Electron affinity and mean nearest-neighbour distance for a set of films with (11-20) faces

This table covers 18 films with (11-20) faces. The electron affinity and mean nearest-neighbour distance shown for each were calculated with PBEsol, with Quantum ESPRESSO as the code.

```json
[
  {"crystal": "AlP(11-20)", "crystal structure": "wurtzite", "film": "3.9 Å", "electron affinity (eV)": 3.870, "mean nearest-neighbour distance (Å)": 2.2970},
  {"crystal": "ZnHgO2(11-20)", "crystal structure": "P3m1", "film": "10.0 Å", "electron affinity (eV)": 5.474, "mean nearest-neighbour distance (Å)": 1.9543},
  {"crystal": "La2MgTiO6(11-20)", "crystal structure": "R-3", "film": "11.1 Å", "electron affinity (eV)": 2.869, "mean nearest-neighbour distance (Å)": 2.0170},
  {"crystal": "La3YO6(11-20)", "crystal structure": "P3m1", "film": "7.7 Å", "electron affinity (eV)": 1.290, "mean nearest-neighbour distance (Å)": 2.2506},
  {"crystal": "K4ZnAs2(11-20)", "crystal structure": "R-3m", "film": "11.4 Å", "electron affinity (eV)": 2.302, "mean nearest-neighbour distance (Å)": 2.8267},
  {"crystal": "ZnIn4P4S(11-20)", "crystal structure": "R3m", "film": "4.1 Å", "electron affinity (eV)": 3.737, "mean nearest-neighbour distance (Å)": 2.4105},
  {"crystal": "InN(11-20)", "crystal structure": "wurtzite", "film": "7.1 Å", "electron affinity (eV)": 4.898, "mean nearest-neighbour distance (Å)": 2.0935},
  {"crystal": "GaInAsN(11-20)", "crystal structure": "P3m1", "film": "3.7 Å", "electron affinity (eV)": 3.595, "mean nearest-neighbour distance (Å)": 2.0303},
  {"crystal": "Cd3HgTe3Se(11-20)", "crystal structure": "R3m", "film": "9.1 Å", "electron affinity (eV)": 4.130, "mean nearest-neighbour distance (Å)": 2.7125},
  {"crystal": "LaGaO3(11-20)", "crystal structure": "R-3c", "film": "5.5 Å", "electron affinity (eV)": 2.988, "mean nearest-neighbour distance (Å)": 2.0005},
  {"crystal": "CdZnS2(11-20)", "crystal structure": "R3m", "film": "5.9 Å", "electron affinity (eV)": 3.926, "mean nearest-neighbour distance (Å)": 2.3238},
  {"crystal": "HgCdTe2(11-20)", "crystal structure": "P3m1", "film": "4.6 Å", "electron affinity (eV)": 3.465, "mean nearest-neighbour distance (Å)": 2.7364},
  {"crystal": "Pb5SeS4(11-20)", "crystal structure": "R-3m", "film": "8.4 Å", "electron affinity (eV)": 3.428, "mean nearest-neighbour distance (Å)": 2.7371},
  {"crystal": "CdHgTeSe(11-20)", "crystal structure": "P3m1", "film": "8.9 Å", "electron affinity (eV)": 4.444, "mean nearest-neighbour distance (Å)": 2.6463},
  {"crystal": "AgInTe2(11-20)", "crystal structure": "R3m", "film": "6.9 Å", "electron affinity (eV)": 4.666, "mean nearest-neighbour distance (Å)": 2.7252},
  {"crystal": "CdHgSeS(11-20)", "crystal structure": "R3m", "film": "4.2 Å", "electron affinity (eV)": 4.102, "mean nearest-neighbour distance (Å)": 2.4867},
  {"crystal": "AlAs(11-20)", "crystal structure": "wurtzite", "film": "18.0 Å", "electron affinity (eV)": 3.923, "mean nearest-neighbour distance (Å)": 2.4417},
  {"crystal": "Li2Ag2BrCl3(11-20)", "crystal structure": "R3m", "film": "3.8 Å", "electron affinity (eV)": 3.390, "mean nearest-neighbour distance (Å)": 2.3674}
]
```

Comparing the mean nearest-neighbour distance with the electron affinity across the table shows no clear pattern. Of all the crystals listed, K4ZnAs2(11-20) has the largest mean nearest-neighbour distance at 2.8267 Å, while ZnHgO2(11-20) has the smallest at 1.9543 Å.